The table below gives the longitudinal speed of sound, Debye temperature, bulk modulus and minimum direct gap for 13 crystals that contain silver. All values were obtained from LDA calculations carried out in SIESTA.

```
crystal            structure  longitudinal speed of sound (km/s)  elastic Debye temperature (K)  bulk modulus (GPa)  minimum direct gap (eV)
TaAgO3      cubic perovskite                               6.394                            480              247.80                    2.081
MgAgF3      cubic perovskite                               5.723                            445              115.59                    2.548
CaAg2GeO4              I-42m                               4.681                            189              108.33                    0.354
AgGaS2                 I-42d                               4.648                            251               77.73                    1.082
AgH                 wurtzite                               4.185                            277              113.97                    1.999
LiAl2AgSe4               I-4                               4.170                            235               52.80                    2.191
BaAg2S2                P-3m1                               4.120                            225               76.44                    0.990
AlCd2AgSe4             I-42m                               3.928                            193               63.59                    0.809
AlAgTe2                I-42d                               3.853                            198               58.07                    1.257
GaAgTe2                I-42d                               3.671                            190               57.87                    0.273
LiAl2AgTe4               I-4                               3.588                            193               42.10                    1.960
AlCd2AgTe4             I-42m                               3.529                            175               51.04                    0.952
AgI                 wurtzite                               2.843                            101               40.98                    1.393
```

Among the crystals considered, MgAgF3 has the largest minimum direct gap (2.548 eV), whereas GaAgTe2 has the smallest minimum direct gap (0.273 eV). The Debye temperature and the minimum direct gap are positively correlated: where the Debye temperature is higher, the minimum direct gap is usually larger too. For AlCd2AgSe4 and AgI the trend is reversed: AlCd2AgSe4 has the higher Debye temperature of the two (193 K against 101 K), while its minimum direct gap is smaller (0.809 eV against 1.393 eV).